For 9 crystals that contain oxygen I ran WC calculations in FLEUR MaX-R8.1. The table shows the resulting band gaps. Before these calculations, the geometries had already been relaxed with PBE. The mean atomic mass column comes straight from the chemical formula, not from the calculations.

```
crystal     structure  mean atomic mass (u)  band gap (eV)
CsAg3O2         P-3m1                 81.42            1.4
LaAlO3       P6_3/mmc                 42.78            3.2
Sr2CuTeO2      P4/mmm                 66.40            0.0
Mg3TeO2         P-3m1                 38.75            0.0
MgFeO2           R-3m                 28.04            0.0
La3Si2N3O4       Immm                 48.24            0.9
LuYTi2O6       P4/mmm                 45.56            0.0
ZrHfO4           Pmmn                 55.62            4.1
MgO             Pm-3n                 20.15            2.9
```

In this set, the band gap and the mean atomic mass don't seem to be connected in any obvious way.